## Volume per atom, shear modulus and lattice parameter c of crystals with the hcp structure

For 7 crystals with the hcp structure, the volume per atom, shear modulus and lattice parameter c given here were computed at the SevenNet-0 level using SevenNet.

```
crystal  volume per atom (Å³)  shear modulus (GPa)  c (Å)
Ti                      17.41                  8.9  4.698
Al                      16.46                 22.1  4.693
Pt                      15.74                 45.3  4.576
Pd                      15.47                 43.7  4.563
Ni                      10.79                 85.5  4.064
Co                      10.78                 65.3  4.014
Fe                      10.25                 69.6  3.891
```

Among the crystals listed, Ni has the highest shear modulus, at 85.5 GPa, while Ti has the lowest, at 8.9 GPa. A larger volume per atom usually goes with a lower shear modulus in this table. The trend does not hold for Pt and Pd. Although the volume per atom of Pt is larger (15.74 Å³ compared with 15.47 Å³), its shear modulus of 45.3 GPa is higher than the 43.7 GPa of Pd.